On the maximum gap near the Fermi level and defect formation energy of point defects in crystals that contain tellurium

Below are maximum gap near the Fermi level and defect formation energy of 14 point defects in crystals that contain tellurium, all computed with rVV10 using VASP.

```
crystal,crystal structure,defect,max. gap near the Fermi level (eV),defect formation energy (eV)
Ga4TeSe3,P3m1,"Se vacancy (site 3 of 3), cell of 31 atoms",0.24,2.7
PbBi2Te4,R-3m,"Pb-on-Te antisite (3-fold site), cell of 28 atoms",0.25,1.2
GeBi3SbTe7,P3m1,"O interstitial, cell of 37 atoms",0.40,-0.7
GeBi2Sb2Te7,P3m1,"Sb vacancy (site 2 of 2), cell of 35 atoms",0.38,1.8
Bi2Sb2Te5S,Cm,"Sb vacancy (site 1 of 2), cell of 29 atoms",0.36,2.2
W3MoTeSe7,Cm,"Se vacancy (site 5 of 7), cell of 23 atoms",0.45,3.0
ThTe2I2,C2/m,"Th vacancy, cell of 29 atoms",0.60,5.9
W4Te3Se5,Cm,"Se vacancy (site 3 of 5), cell of 23 atoms",0.40,2.9
GeBi4Te7,P-3m1,"Te-on-Bi antisite (site 1 of 2), cell of 36 atoms",0.34,1.3
PbSb4Te7,P-3m1,"Sb vacancy (site 2 of 2), cell of 35 atoms",0.24,1.8
WMo3Te8,Imm2,"W-on-Mo antisite (site 2 of 2), cell of 24 atoms",0.72,0.6
ScGe2SbTe5,P3m1,"O interstitial, cell of 37 atoms",0.46,-2.2
GeBiSbTe4,R-3m,"O interstitial, cell of 43 atoms",0.44,-1.0
GeBi2Te4,R3m,"Li interstitial, cell of 29 atoms",0.35,-0.7
```

In this set, the maximum gap near the Fermi level does not follow the defect formation energy in any clear way. For the 3 entries that contain tungsten, the mean maximum gap near the Fermi level comes to 0.52 eV, compared with 0.37 eV for the rest. Defect energies are for neutral defects, with atoms exchanged with the pure elements.